## Formation energy and maximum atomic spin moment for a set of crystals that contain titanium

We report here the formation energy and maximum atomic spin moment of 8 crystals that contain titanium. Each value comes from a PBE+U calculation run in VASP.

| crystal | structure | formation energy (eV/atom) | max. spin moment of an atom (μB) |
|---|---|---|---|
| TiCo4SiO8 | P1 | -2.168 | 2.7 |
| TiMn3Fe2O8 | C2/m | -2.177 | 4.6 |
| Na4Ti3NiO8 | R-3m | -2.594 | 1.8 |
| CaTi2Mn2O9 | Pmmn | -2.736 | 3.0 |
| Ba3TiCr2O9 | P6_3/mmc | -2.901 | 2.1 |
| Y4TiMn3O14 | R-3m | -3.123 | 3.2 |
| K3Ti7MnO17 | Cm | -3.180 | 3.8 |
| La3TiCoO8 | Cmcm | -3.295 | 3.0 |

The largest maximum atomic spin moment in the table belongs to TiMn3Fe2O8, at 4.6 μB, and the smallest to Na4Ti3NiO8, at 1.8 μB. In this table, the maximum atomic spin moment and the formation energy show no clear relation to each other. If the table is split into the 4 crystals that contain manganese and the remainder, the mean maximum atomic spin moment is 3.6 μB in the first group and 2.4 μB in the second.